Calculated band gap and effective hole mass: crystals of four elements

The table lists band gap and effective hole mass for 6 crystals of four elements, calculated with MS1 in VASP. Structures: relaxed with r2SCAN prior to these calculations.

```
crystal          band gap (eV)  hole mass (mₑ)
CaZnC2O6 (R-3)             4.7             2.3
CaCdC2O6 (R-3)             4.2             2.1
ThPbI2Br4 (Cc)             3.1             0.7
B5SbAsP3 (R3m)             0.4             0.3
Al5SbAsP3 (R3m)            0.5             0.3
AlGa4P4N (R3m)             0.6             0.3
```

Of the crystals listed, 3 contain phosphorus. Their mean effective hole mass is 0.3 mₑ, against 1.7 mₑ for the others. The table shows a tendency toward a larger band gap in crystals with a larger effective hole mass.